Here you will find 13 point defects in crystals that contain titanium, each with its maximum shift of a host atom and outward shift of the neighbours. None of these values are measured. They come from PET-OMat-S calculations run in UPET 0.3.1.

| crystal | crystal structure | defect | max. shift of a host atom (Å) | mean outward shift of neighbours (Å) |
|---|---|---|---|---|
| Ti3Sb | Pm-3n | Ti-on-Sb antisite, cell of 32 atoms | 0.10 | -0.08 |
| HfTiSi3Ge | Cm | Ti vacancy (site 2 of 2), cell of 23 atoms | 0.10 | -0.07 |
| MgTi2NiO6 | R3 | Ti-on-Ni antisite, cell of 40 atoms | 0.07 | -0.06 |
| TiAl3 | C2/m | Al vacancy (next to 12 Al), cell of 23 atoms | 0.11 | -0.03 |
| Ti2TaNbSi8 | Cm | Si vacancy (site 3 of 6), cell of 23 atoms | 0.13 | -0.02 |
| Ti3CN2 | P-3m1 | C-on-N antisite, cell of 24 atoms | 0.02 | -0.01 |
| TiMoN2 | P-6m2 | Ti-on-Mo antisite, cell of 36 atoms | 0.03 | 0.00 |
| TiMo3N4 | P6_3/mmc | N vacancy (next to 6 Mo), cell of 31 atoms | 0.03 | 0.02 |
| HfTiW4 | F-43m | Hf-on-W antisite, cell of 24 atoms | 0.05 | 0.04 |
| Mg2TiO4 | Imma | O vacancy (next to 3 Mg and 1 Ti), cell of 27 atoms | 0.14 | 0.05 |
| TiIrSi | Pnma | Si-on-Ir antisite, cell of 24 atoms | 0.11 | 0.06 |
| Ti2Ta2NbVC6 | Amm2 | C vacancy (site 3 of 6), cell of 23 atoms | 0.08 | 0.07 |
| MgTiS3 | Cm | Mg-on-Ti antisite (site 1 of 2), cell of 30 atoms | 0.18 | 0.11 |

Within this set, there is no clear link between outward shift of the neighbours and maximum shift of a host atom. The outward shift of the neighbours ranges from -0.08 Å for the Ti-on-Sb antisite in Ti3Sb to 0.11 Å for the Mg-on-Ti antisite in MgTiS3.